# Calculated volume per atom and Poisson's ratio of crystals that contain zinc

The following table holds calculated values. It gives the volume per atom and Poisson's ratio for 8 crystals that contain zinc. The calculations used PBE in the unnamed plane-wave code.

```
crystal          volume per atom (Å³)  Poisson's ratio
ZnBe3O4 (I-42m)                  8.14             0.26
ZnSiO3 (R-3)                     9.32             0.35
Mg3ZnO4 (P2/m)                   9.76             0.23
MgZnO2 (P-4m2)                  12.25             0.34
Zn2NiPd (Pmmm)                  13.28             0.32
ZnCdP4 (F222)                   20.87             0.25
ZnHg2S3 (Imm2)                  24.39             0.34
ZnHgSeS (P3m1)                  25.15             0.33
```

Knowing the Poisson's ratio of a crystal here says little about its volume per atom. The mean volume per atom is 9.87 Å³ for the 4 crystals that contain oxygen. It is 20.92 Å³ for all other crystals. Volumes from PBE tend to be slightly larger than measured ones. As a result, the densities come out slightly too low.